## Calculated electron affinity and minimum direct gap of films that contain tellurium

This table gives calculated values of the electron affinity and minimum direct gap for 17 films that contain tellurium. The calculations used r2SCAN as implemented in VASP 6.6.1.

```
crystal            crystal structure                     film  electron affinity (eV)  minimum direct gap (eV)
Pb4Te3S(100)                    C2/m                   14.5 Å                    4.11                     1.37
SrTe(001)                          –  13 Å, Sr at the surface                    2.46                     2.28
Ge2TeSe(11-20)                   R3m                    8.2 Å                    4.08                     1.18
CdHg2Te2Se(11-20)               P3m1                    9.2 Å                    4.21                     1.16
CdPbTeSe(11-20)                  R3m                    8.5 Å                    3.75                     1.78
CdAg2SiTe4(100)                I-42m                    9.4 Å                    4.71                     0.78
Pb4TeSeS2(100)                  C2/m                    7.0 Å                    4.69                     0.72
BaTeS2(100)                  P-42_1m                    3.6 Å                    3.26                     1.28
Pb2TeSe(001)                    C2/m                    7.3 Å                    3.74                     0.61
PbTe(11-20)                NiAs type                    9.0 Å                    3.80                     1.29
SnPbTe2(110)                  P4/mmm                    6.4 Å                    3.29                     1.03
ZnHg2Te3(010)                   Imm2                   20.6 Å                    4.49                     0.67
GaIn3Te4(100)                  I-42m                    4.1 Å                    4.31                     0.89
Cd5Te4S(11-20)                   R3m                    6.8 Å                    3.73                     1.88
MgZn2Te3(100)                   Imm2                    6.5 Å                    3.43                     2.49
CdTe(10-10)                 wurtzite                   11.9 Å                    3.88                     1.66
K2Te(111)               antifluorite                    9.5 Å                    1.09                     2.61
```

There is a tendency for the electron affinity to be smaller where the minimum direct gap is larger. CdHg2Te2Se(11-20) and Pb2TeSe(001) go against this tendency. The minimum direct gap of CdHg2Te2Se(11-20) is larger (1.16 eV against 0.61 eV), while its electron affinity is larger: 4.21 eV against 3.74 eV. The minimum direct gap ranges from 0.61 eV for Pb2TeSe(001) to 2.61 eV for K2Te(111).